### Results for films with (10-10) faces: density of states near the Fermi level and work function

With the unnamed code, the density of states near the Fermi level and work function were computed at the r2SCAN+SOC level for 7 films with (10-10) faces, which are collected in the following table. Relaxed structures from PBE served as input for the calculations reported here.

```
crystal         crystal structure                    film  DOS within 0.2 eV of the Fermi level (states/eV per atom)  work function (eV)
LaInPt(10-10)               P-62m                   6.7 Å                                                      0.778                2.66
TaNb2N3(10-10)                  –  8 Å, Ta at the surface                                                      0.455                4.07
HfNb2N3(10-10)                  –  8 Å, Hf at the surface                                                      0.346                4.03
NbN(10-10)                      –  8 Å, Nb at the surface                                                      0.410                3.69
Nb2InN3(10-10)                  –  8 Å, In at the surface                                                      0.299                4.14
PtBi2(10-10)                 P31m                  17.3 Å                                                      0.493                4.22
TiTaN2(10-10)               P-3m1                   7.6 Å                                                      0.536                4.13
```

Of all entries, LaInPt(10-10) has the highest density of states near the Fermi level, at 0.778 states/eV per atom, and Nb2InN3(10-10) the lowest, at 0.299 states/eV per atom. From these values, no systematic dependence of the work function on the density of states near the Fermi level can be identified.